The table below lists the band gaps of 9 crystals that contain strontium, calculated at the r2SCAN+rVV10 level with VASP. Mean atomic masses are taken from the formulae rather than from the calculations.

```
crystal           band gap (eV)  mean atomic mass (u)
SrCl2 (R3m)                 4.8                    53
SrO (rock salt)             3.7                    52
SrHfBr6 (Fm-3m)             3.3                    93
SrHfBr6 (R-3)               3.1                    93
Sr2PbSe3 (P-3m1)            2.1                   103
SrSiI6 (R-3m)               0.2                   110
Sr2Sb3P (P3m1)              0.0                    95
Sr2Sb3P (P-3m1)             0.0                    95
SrTa2As4 (I422)             0.0                   107
```

The data suggest that the band gap is generally smaller for crystals with a higher mean atomic mass. SrSiI6 and Sr2Sb3P (P3m1) are an exception: the mean atomic mass of SrSiI6 is higher (110 u against 95 u), but its band gap of 0.2 eV is larger than that of Sr2Sb3P (P3m1) (0.0 eV).